### Crystals that contain gallium, computed band gap and effective hole mass

Calculated band gap and effective hole mass for 7 crystals that contain gallium follow. Method: RPBE+D3, program: GPAW. Before this step, each structure was relaxed with PBEsol. The mass column is derived from the formula alone.

```json
[
  {"crystal": "AlGa2N3", "structure": "Imm2", "band gap (eV)": 2.6, "mean atomic mass (u)": 34.7, "hole mass (mₑ)": 0.475},
  {"crystal": "Al5Ga2InAs6P2", "structure": "Pm", "band gap (eV)": 1.4, "mean atomic mass (u)": 56.3, "hole mass (mₑ)": 0.331},
  {"crystal": "Al2Ga2SbAsP2", "structure": "P-4", "band gap (eV)": 1.1, "mean atomic mass (u)": 56.5, "hole mass (mₑ)": 0.216},
  {"crystal": "Al2Ga2SbAsP2", "structure": "C2", "band gap (eV)": 1.1, "mean atomic mass (u)": 56.5, "hole mass (mₑ)": 0.247},
  {"crystal": "AlGa2As3", "structure": "I-4m2", "band gap (eV)": 1.0, "mean atomic mass (u)": 65.2, "hole mass (mₑ)": 0.146},
  {"crystal": "Al3Ga2In3As6P2", "structure": "Pm", "band gap (eV)": 0.9, "mean atomic mass (u)": 67.3, "hole mass (mₑ)": 0.174},
  {"crystal": "AlGa2Sb3", "structure": "I-4m2", "band gap (eV)": 0.5, "mean atomic mass (u)": 88.6, "hole mass (mₑ)": 0.088}
]
```

Of all entries, AlGa2N3 shows the largest effective hole mass (0.475 mₑ) and AlGa2Sb3 the smallest (0.088 mₑ). Crystals with a larger effective hole mass mostly have a larger band gap as well. Al3Ga2In3As6P2 and AlGa2As3 go against this tendency. Al3Ga2In3As6P2 has the larger effective hole mass (0.174 mₑ against 0.146 mₑ), yet its band gap is smaller: 0.9 eV against 1.0 eV. RPBE+D3 tends to give band gaps below the measured values.